This table holds density of states near the Fermi level and mean nearest-neighbour distance of 12 crystals that contain platinum, each computed with PBE using VASP.

```json
[
  {"crystal": "Cu5Pt2", "structure": "R-3m", "DOS within 0.2 eV of the Fermi level (states/eV per atom)": 0.4, "mean nearest-neighbour distance (Å)": 2.602},
  {"crystal": "ZrHfPtP", "structure": "P2_1/m", "DOS within 0.2 eV of the Fermi level (states/eV per atom)": 0.5, "mean nearest-neighbour distance (Å)": 2.609},
  {"crystal": "NiPt3", "structure": "Cu3Au type", "DOS within 0.2 eV of the Fermi level (states/eV per atom)": 1.7, "mean nearest-neighbour distance (Å)": 2.741},
  {"crystal": "Al3CuPtRh3", "structure": "P4mm", "DOS within 0.2 eV of the Fermi level (states/eV per atom)": 0.2, "mean nearest-neighbour distance (Å)": 2.577},
  {"crystal": "PtIrSi4", "structure": "P4/mmm", "DOS within 0.2 eV of the Fermi level (states/eV per atom)": 0.2, "mean nearest-neighbour distance (Å)": 2.483},
  {"crystal": "Al2CuPt", "structure": "Cm", "DOS within 0.2 eV of the Fermi level (states/eV per atom)": 0.3, "mean nearest-neighbour distance (Å)": 2.571},
  {"crystal": "FePt3", "structure": "C2/m", "DOS within 0.2 eV of the Fermi level (states/eV per atom)": 1.1, "mean nearest-neighbour distance (Å)": 2.715},
  {"crystal": "Cu3Pt3Si2", "structure": "Pmmm", "DOS within 0.2 eV of the Fermi level (states/eV per atom)": 0.5, "mean nearest-neighbour distance (Å)": 2.598},
  {"crystal": "LiFeNiPt", "structure": "Pmmm", "DOS within 0.2 eV of the Fermi level (states/eV per atom)": 0.7, "mean nearest-neighbour distance (Å)": 2.533},
  {"crystal": "FePt", "structure": "CsCl type", "DOS within 0.2 eV of the Fermi level (states/eV per atom)": 1.4, "mean nearest-neighbour distance (Å)": 2.647},
  {"crystal": "Fe2Pd3Pt3", "structure": "P-4m2", "DOS within 0.2 eV of the Fermi level (states/eV per atom)": 1.0, "mean nearest-neighbour distance (Å)": 2.754},
  {"crystal": "Ni2Pt2RuSi4", "structure": "P3m1", "DOS within 0.2 eV of the Fermi level (states/eV per atom)": 0.4, "mean nearest-neighbour distance (Å)": 2.365}
]
```

The mean nearest-neighbour distance spans 2.365 Å (Ni2Pt2RuSi4) to 2.754 Å (Fe2Pd3Pt3). Crystals with a higher density of states near the Fermi level mostly have a larger mean nearest-neighbour distance. Not every pair follows this. For LiFeNiPt the density of states near the Fermi level is 0.7 states/eV per atom, for Cu5Pt2 it is 0.4 states/eV per atom, yet the mean nearest-neighbour distance of LiFeNiPt, at 2.533 Å, is smaller than the 2.602 Å of Cu5Pt2. Ni2Pt2RuSi4 against Al3CuPtRh3 breaks the tendency too. The density of states near the Fermi level of Ni2Pt2RuSi4 is higher (0.4 states/eV per atom vs. 0.2 states/eV per atom), but its mean nearest-neighbour distance, 2.365 Å, is smaller than the 2.577 Å of Al3CuPtRh3.